Calculations with PBE in GPAW were carried out for 8 films that contain copper. The resulting work function, surface energy and mean nearest-neighbour distance are summarized in the table.

```
crystal,crystal structure,film,work function (eV),surface energy (J/m²),mean nearest-neighbour distance (Å)
Al3CuAg(11-20),P3m1,6.4 Å,4.4,0.8,2.5661
CoCuAs4(110),P-1,11.6 Å,4.8,0.4,2.3660
TaCu(11-20),WC type,8.4 Å,3.8,2.0,2.6070
Al2Cu(110),antifluorite,10.2 Å,4.5,1.2,2.5058
TiCu(100),P4/nmm,6.2 Å,3.6,2.0,2.5662
CuPt(110),P4/mmm,7.8 Å,5.2,1.7,2.6407
CuSi2P3(11-20),P3m1,7.5 Å,4.9,0.5,2.2395
Cu2GeSe3(010),Imm2,11.9 Å,4.8,0.2,2.3801
```

In most cases, the mean nearest-neighbour distance is larger where the surface energy is higher. The tendency does not hold for CuSi2P3(11-20) and Cu2GeSe3(010). With a surface energy of 0.5 J/m², CuSi2P3(11-20) exceeds Cu2GeSe3(010) (0.2 J/m²), but its mean nearest-neighbour distance, 2.2395 Å, is smaller than that of Cu2GeSe3(010), 2.3801 Å.